For this report I calculated the volume per atom, minimum optical phonon frequency and maximum zone-centre phonon frequency without LO shift of 12 crystals of two elements with CHGNet 0.3.0+D3(BJ), using the chgnet package, and the results are collected in the table.

| crystal | volume per atom (Å³) | min. optical phonon at Γ (cm⁻¹) | max. phonon at Γ, no LO shift (cm⁻¹) |
|---|---|---|---|
| Ta2O5 (P2_1/m) | 12.216 | 69 | 911.7 |
| SnO2 (rutile) | 12.383 | 83 | 638.9 |
| As2O3 (Fd-3m) | 15.661 | −51 | 574.9 |
| Sb2O3 (Fd-3m) | 16.188 | 41 | 660.7 |
| Bi2O3 (Fd-3m) | 17.557 | 57 | 576.4 |
| TiS3 (P2_1/m) | 17.713 | 44 | 595.2 |
| MoSe2 (R3m) | 19.807 | 127 | 307.2 |
| WSe2 (P6_3/mmc) | 20.044 | 19 | 296.0 |
| HfS2 (CdI2 type) | 21.847 | 143 | 303.0 |
| ZrS2 (CdI2 type) | 22.762 | 124 | 313.3 |
| SnSe2 (CdI2 type) | 24.580 | 82 | 167.3 |
| K3P (P6_3/mmc) | 34.119 | 35 | 156.2 |

I found the largest volume per atom for K3P, at 34.119 Å³, while the smallest belongs to Ta2O5, at 12.216 Å³. There is a rough trend in the table. The crystals with a higher maximum zone-centre phonon frequency without LO shift usually have a smaller volume per atom. For TiS3 and As2O3, the relation is reversed. The maximum zone-centre phonon frequency without LO shift of TiS3 is higher (595.2 cm⁻¹ against 574.9 cm⁻¹), but its volume per atom is larger (17.713 Å³ against 15.661 Å³). The volume per atom increases steadily through the series As2O3 15.661 Å³, Sb2O3 16.188 Å³, Bi2O3 17.557 Å³, in which one element is swapped for the next heavier one in the same group. For the 5 crystals that contain oxygen, I got a mean volume per atom of 14.801 Å³, compared with 22.982 Å³ for all other crystals in the table. A note on reading the table: I wrote imaginary frequencies with a minus sign, so any negative value means the structure is unstable in this form.